### Crystals of four elements: bulk modulus, Young's modulus and maximum zone-centre phonon frequency without LO shift

We calculate the bulk modulus, Young's modulus and maximum zone-centre phonon frequency without LO shift of 12 crystals of four elements with MACE-MPA-0 in MACE and collect the values in the table below. Calculations of this kind do not show whether all of these crystals can be made, and some of them exist only on paper.

| crystal | structure | bulk modulus (GPa) | Young's modulus (GPa) | max. phonon at Γ, no LO shift (cm⁻¹) |
|---|---|---|---|---|
| InAg5BiO6 | P312 | 79 | 48 | 448.5 |
| GeBiSbTe4 | R3m | 39 | 24 | 146.7 |
| BaSr2Sn3O9 | Cmmm | 137 | 209 | 722.6 |
| ZrZn2SiO6 | R3 | 186 | 229 | 740.4 |
| GaIn4Sb4As | Cm | 43 | 50 | 216.4 |
| Al4SbAs2P | Pm | 76 | 89 | 382.2 |
| SiGe2PbO8 | C2 | 15 | 38 | 983.3 |
| VMoSn2S8 | C2/m | 37 | 56 | 306.9 |
| MgSi2SnO7 | C2 | 150 | 179 | 1110.8 |
| TiZnCu2S4 | Pmn2_1 | 69 | 60 | 389.1 |
| Zr3Co2Ni2Si5 | Pmm2 | 146 | 123 | 325.6 |
| Mg5MnTe4Se2 | Cm | 38 | 36 | 256.3 |

GeBiSbTe4 shows the lowest Young's modulus, 24 GPa, and ZrZn2SiO6 the highest, 229 GPa. The table shows a tendency for the Young's modulus to increase with the bulk modulus. InAg5BiO6 breaks the pattern relative to VMoSn2S8. Its bulk modulus is higher (79 GPa against 37 GPa), and still its Young's modulus is lower (48 GPa against 56 GPa). The mean Young's modulus is 141 GPa for the 5 crystals that contain oxygen and 63 GPa for all others.